Calculated substitution energy, change in volume per atom and distance to the site's neighbours of point defects in crystals that contain thallium

This table covers 9 point defects in crystals that contain thallium. The substitution energy, change in volume per atom and distance to the site's neighbours shown for each were computed with SevenNet-l3i5, and the runs were done in SevenNet.

| crystal | crystal structure | defect | substitution energy (eV) | change in volume (%) | mean distance to neighbours (Å) |
|---|---|---|---|---|---|
| GaTlTe2 | I4/mcm | Ge-doped, cell of 32 atoms | 0.8 | 0.09 | 2.719 |
| TlBi2 | P6/mmm | Ge-doped, cell of 36 atoms | 0.7 | 0.18 | 3.730 |
| AlTlF4 | I4/mcm | Ge-doped, cell of 24 atoms | 5.9 | 4.62 | 1.944 |
| Tl3AsO4 | P6_3 | Sn-doped, cell of 32 atoms | 1.3 | 5.29 | 1.982 |
| BaMg2Tl | Heusler | Sn-doped, cell of 32 atoms | -0.4 | -0.57 | 3.389 |
| Mn2GaTlCo4 | R-3m | Fe-doped, cell of 32 atoms | 0.2 | 0.17 | 2.727 |
| ZnGaTlO4 | R3m | Cl-doped, cell of 28 atoms | 2.1 | 4.01 | 2.307 |
| Tl3SbS3 | R3m | Te-doped, cell of 28 atoms | 0.3 | 2.89 | 2.835 |
| InTlSe2 | I4/mcm | Zn-doped, cell of 32 atoms | 0.4 | -1.02 | 2.552 |

The change in volume per atom is largest for Sn-doped Tl3AsO4, with 5.29 %, and smallest for Zn-doped InTlSe2, with -1.02 %. The substitution energy and the change in volume per atom tend to move in the same direction here, so crystals with a higher substitution energy generally have a larger change in volume per atom. Compare Ge-doped GaTlTe2 and Te-doped Tl3SbS3. The substitution energy is higher for Ge-doped GaTlTe2 (0.8 eV against 0.3 eV), but the change in volume per atom of Ge-doped GaTlTe2 is smaller (0.09 % against 2.89 %), contrary to the trend.